The table below lists 15 titanium-doped crystals together with their substitution energy and density of states near the Fermi level, all of which were calculated with r2SCAN in VASP.

| crystal | crystal structure | defect | substitution energy (eV) | DOS within 0.4 eV of the Fermi level (states/eV per atom) |
|---|---|---|---|---|
| Ta3Nb | Fm-3m | Ti-doped, cell of 32 atoms | 0.209 | 1.29 |
| Sc5Ge3 | P6_3/mcm | Ti-doped, cell of 32 atoms | 0.557 | 0.62 |
| Hf2Ge | I4/mcm | Ti-doped, cell of 24 atoms | 0.296 | 0.40 |
| Hf2CO | R-3m | Ti-doped, cell of 28 atoms | 0.009 | 0.27 |
| LuH2 | fluorite | Ti-doped, cell of 24 atoms | 1.196 | 0.20 |
| Hf4BiAsP2 | P-6m2 | Ti-doped, cell of 32 atoms | 0.122 | 0.28 |
| ZrHfV4 | F-43m | Ti-doped, cell of 24 atoms | 0.174 | 1.94 |
| Zr4Ni2N | Fd-3m | Ti-doped, cell of 28 atoms | -0.004 | 0.89 |
| ScN | rock salt | Ti-doped, cell of 32 atoms | 0.374 | 0.08 |
| W2MoN3 | P-6m2 | Ti-doped, cell of 24 atoms | -4.505 | 0.40 |
| ZrHfN2 | P-3m1 | Ti-doped, cell of 32 atoms | 0.517 | 0.26 |
| V | bcc | Ti-doped, cell of 32 atoms | 0.339 | 1.59 |
| ScAg | CsCl type | Ti-doped, cell of 32 atoms | 1.190 | 0.89 |
| TaN | WC type | Ti-doped, cell of 36 atoms | -0.592 | 0.22 |
| Zr5Te4 | I4/m | Ti-doped, cell of 27 atoms | 0.524 | 0.65 |

The two ends of the table in density of states near the Fermi level are Ti-doped ZrHfV4, with 1.94 states/eV per atom, and Ti-doped ScN, with 0.08 states/eV per atom, the former having the highest density of states near the Fermi level and the latter the lowest density of states near the Fermi level. Comparing the density of states near the Fermi level with the substitution energy across the table, we find no consistent pattern connecting them.

These are neutral defects, and their energies are stated for the exchange of atoms with the pure elements.